## Fermi velocities of crystals of space group P-6m2

The table lists the Fermi velocities of 7 crystals of space group P-6m2, calculated with TPSS in VASP. The structures were relaxed beforehand with PBE. Unlike the other columns, the mean atomic mass follows directly from the formula.

```
crystal  mean Fermi velocity (×10⁵ m/s)  mean atomic mass (u)
TiMoN2                              2.2                  43.0
MgCuO2                              2.9                  30.0
HfVN2                               3.1                  64.4
VMoN2                               4.2                  43.7
HfNbN2                              4.5                  74.9
HfTaN2                              4.9                  96.9
TaWN2                               5.5                  98.2
```

As a rule, a higher mean atomic mass goes with a higher Fermi velocity in this table. Compare TiMoN2 and MgCuO2: the mean atomic mass is 43.0 u against 30.0 u, the Fermi velocity 2.2 ×10⁵ m/s against 2.9 ×10⁵ m/s, so TiMoN2 combines a higher mean atomic mass with a Fermi velocity that is lower.